The band gaps of crystals of two elements

This table collects calculated band gaps for 11 crystals of two elements. The calculations were carried out in Elk with PBEsol+SOC. All structures had first been relaxed with PBEsol, and these relaxed structures were then used for the calculations. The column for mean atomic mass follows from the formula alone and did not need any calculation.

```json
[
  {"crystal": "ScCd (CsCl type)", "band gap (eV)": 0.000, "mean atomic mass (u)": 78.68},
  {"crystal": "ZnS (rock salt)", "band gap (eV)": 0.000, "mean atomic mass (u)": 48.72},
  {"crystal": "GdIn (CsCl type)", "band gap (eV)": 0.000, "mean atomic mass (u)": 136.03},
  {"crystal": "Ta5Mo3 (R32)", "band gap (eV)": 0.000, "mean atomic mass (u)": 149.07},
  {"crystal": "CdSe (zinc blende)", "band gap (eV)": 0.355, "mean atomic mass (u)": 95.69},
  {"crystal": "AgBr (rock salt)", "band gap (eV)": 0.412, "mean atomic mass (u)": 93.89},
  {"crystal": "Ca2Si (antifluorite)", "band gap (eV)": 0.469, "mean atomic mass (u)": 36.08},
  {"crystal": "BAs (wurtzite)", "band gap (eV)": 0.956, "mean atomic mass (u)": 42.87},
  {"crystal": "BAs (zinc blende)", "band gap (eV)": 1.019, "mean atomic mass (u)": 42.87},
  {"crystal": "KBr (rock salt)", "band gap (eV)": 4.171, "mean atomic mass (u)": 59.50},
  {"crystal": "NaCl (rock salt)", "band gap (eV)": 4.979, "mean atomic mass (u)": 29.22}
]
```

On the whole, crystals with a higher mean atomic mass have a smaller band gap, although the pattern is not perfect. AgBr and ZnS are a case where the tendency fails, since AgBr has the higher mean atomic mass (93.89 u compared with 48.72 u) but a band gap that is larger (0.412 eV compared with 0.000 eV).